# Calculated maximum shift of a host atom, outward shift of the neighbours and defect formation energy of point defects in crystals that contain molybdenum

We calculated the maximum shift of a host atom, outward shift of the neighbours and defect formation energy of 18 point defects in crystals that contain molybdenum with PET-MAD-S 1.6, using UPET 0.3.1, and collected the results in the table below.

```
crystal      crystal structure                                                                                 defect  max. shift of a host atom (Å)  mean outward shift of neighbours (Å)  defect formation energy (eV)
Ru6WMo                    Amm2  Ru vacancy (site 1 of 4), −4.5% biaxial strain in the (11-20) plane, cell of 31 atoms                           0.11                                -0.033                          1.97
Rh3Mo                 P6_3/mmc                                                           Mo vacancy, cell of 23 atoms                           0.03                                -0.003                          2.68
HfTiMo2Si4                C2/m                                                    Mo-on-Ti antisite, cell of 32 atoms                           0.13                                -0.027                          0.70
WMoS4                        –                                              S-on-Mo antisite, sheet, cell of 36 atoms                           0.10                                 0.086                          5.93
W2MoSi6                   C222                                                     Si-on-W antisite, cell of 36 atoms                           0.06                                 0.005                          4.38
MoN                   P6_3/mmc     Mo vacancy (site 2 of 2), −1% biaxial strain in the (0001) plane, cell of 31 atoms                           0.08                                 0.019                         -0.15
W2Mo2Si5Ge3                 Pm                            Ge-on-Mo antisite (next to 3 Ge and 7 Si), cell of 24 atoms                           0.09                                 0.067                          5.04
Mo3Ge                    Pm-3n                                                           Ge vacancy, cell of 31 atoms                           0.04                                -0.036                          3.25
NbWMo                     P3m1                                                            W vacancy, cell of 26 atoms                           0.16                                -0.018                          3.15
WMo3N4                   P-6m2                                     N vacancy (next to 3 Mo and 3 W), cell of 31 atoms                           0.06                                -0.003                          1.59
AlMo6Si                   Pm-3                                                           Al vacancy, cell of 31 atoms                           0.03                                -0.031                          3.89
Al10WMo                   P312                                             Al vacancy (site 3 of 5), cell of 35 atoms                           0.11                                -0.034                          1.75
MoO3                    P2_1/c                                              O vacancy (site 2 of 6), cell of 31 atoms                           0.47                                 0.463                          0.59
WMoN2                    P-6m2                                                           Mo vacancy, cell of 31 atoms                           0.10                                 0.044                         -1.16
WMo2S6                       –                                              W-on-Mo antisite, sheet, cell of 36 atoms                           0.01                                -0.001                          0.21
ReMoTe2S2                 Imm2                                    S vacancy (next to 1 Mo and 2 Re), cell of 23 atoms                           0.10                                -0.014                          3.47
InMo6As                   Pm-3                                                           As vacancy, cell of 31 atoms                           0.04                                -0.042                          3.46
W3MoSi8                   Cmmm                              Si vacancy (next to 3 Mo, 5 Si and 2 W), cell of 35 atoms                           0.14                                -0.029                          1.73
```

The O vacancy in MoO3 has the largest maximum shift of a host atom in the table, at 0.47 Å. The W-on-Mo antisite in WMo2S6 has the smallest maximum shift of a host atom, at 0.01 Å. Sorting by defect formation energy leaves the maximum shift of a host atom scattered without a visible pattern.